**Results for films with (11-20) faces: ionisation energy, electron affinity and minimum direct gap**

For 18 films with (11-20) faces, the ionisation energy, electron affinity and minimum direct gap were calculated with PBE+D4 in VASP. The results follow. Relaxation of the structures was done separately, with PBEsol, before the present calculations.

| crystal | crystal structure | film | ionisation energy (eV) | electron affinity (eV) | minimum direct gap (eV) |
|---|---|---|---|---|---|
| BaSrNF(11-20) | R3m | 3.8 Å | 1.98 | 1.50 | 0.483 |
| Ca2BrN(11-20) | R-3m | 7.3 Å | 3.05 | 1.83 | 1.251 |
| KNaI2(11-20) | R-3m | 9.4 Å | 5.53 | 2.07 | 3.453 |
| K3Ca3Se2C3O7F3(11-20) | – | 8 Å, Se at the surface | 5.05 | 2.26 | 2.797 |
| SrAl2Si2(11-20) | P-3m1 | 8.4 Å | 3.64 | 3.21 | 0.794 |
| MgCdTe2(11-20) | P3m1 | 9.2 Å | 5.63 | 3.50 | 2.129 |
| In2AsP(11-20) | R3m | 4.2 Å | 5.20 | 3.56 | 1.720 |
| CaAl2Si2(11-20) | P-3m1 | 4.1 Å | 4.38 | 3.66 | 0.891 |
| GaIn2SbAs2(11-20) | P3m1 | 4.3 Å | 5.03 | 3.66 | 1.548 |
| GaInAsP(11-20) | P3m1 | 8.1 Å | 5.20 | 3.73 | 1.468 |
| GaAs(11-20) | wurtzite | 12.0 Å | 4.99 | 3.86 | 1.157 |
| MgCdSeS(11-20) | R3m | 8.3 Å | 6.15 | 3.90 | 2.253 |
| LiInAsCl(11-20) | R3m | 6.3 Å | 5.02 | 3.93 | 1.105 |
| GaAlAs2(11-20) | P3m1 | 10.0 Å | 5.26 | 3.96 | 1.499 |
| Cd2SeS(11-20) | R3m | 6.3 Å | 5.70 | 4.04 | 1.660 |
| AlBBiAs(11-20) | R3m | 7.9 Å | 4.62 | 4.17 | 0.753 |
| Al2GaP2N(11-20) | P3m1 | 7.3 Å | 5.61 | 4.18 | 1.430 |
| InN(11-20) | wurtzite | 5.3 Å | 5.21 | 4.78 | 0.430 |

The highest ionisation energy in the table belongs to MgCdSeS(11-20) (6.15 eV), the lowest to BaSrNF(11-20) (1.98 eV). A higher ionisation energy generally goes with a larger minimum direct gap. The trend does not hold for InN(11-20) against Ca2BrN(11-20). Although InN(11-20) has a higher ionisation energy, 5.21 eV compared with 3.05 eV, its minimum direct gap of 0.430 eV is smaller than the 1.251 eV of Ca2BrN(11-20). For the 3 entries that contain cadmium, the mean ionisation energy comes to 5.83 eV. For the rest it is 4.65 eV. K3Ca3Se2C3O7F3(11-20) and LiInAsCl(11-20) are close in ionisation energy, at 5.05 eV and 5.02 eV, yet well apart in minimum direct gap, at 2.797 eV and 1.105 eV.